Crystals of space group P-1 that contain sulfur with their calculated lattice parameter c, density, mean nearest-neighbour distance and band gap

Listed are 6 crystals of space group P-1 that contain sulfur and their lattice parameter c, density, mean nearest-neighbour distance and band gap. The calculations used PBE and were carried out in VASP 6.6.1.

```
crystal     c (Å)  density (g/cm³)  mean nearest-neighbour distance (Å)  band gap (eV)
SiGeS4O12   7.167            2.944                                1.596            3.7
CuWS4       7.387            5.348                                2.257            0.0
Mo6PbSe4S4  6.799            6.599                                2.488            0.0
RbSb2S4     9.481            3.631                                2.539            1.4
CsSb2S4     9.806            3.752                                2.556            1.5
Pb10TeSeS8  9.645            7.462                                2.990            0.5
```

Where the lattice parameter c is larger, the mean nearest-neighbour distance is mostly larger too. Compare SiGeS4O12 with Mo6PbSe4S4. With 7.167 Å against 6.799 Å, SiGeS4O12 has the larger lattice parameter c. Its mean nearest-neighbour distance, however, is smaller, at 1.596 Å against 2.488 Å. The lattice parameter c is largest for CsSb2S4, at 9.806 Å, and smallest for Mo6PbSe4S4, at 6.799 Å. As a rule, PBE underestimates band gaps compared with measurement.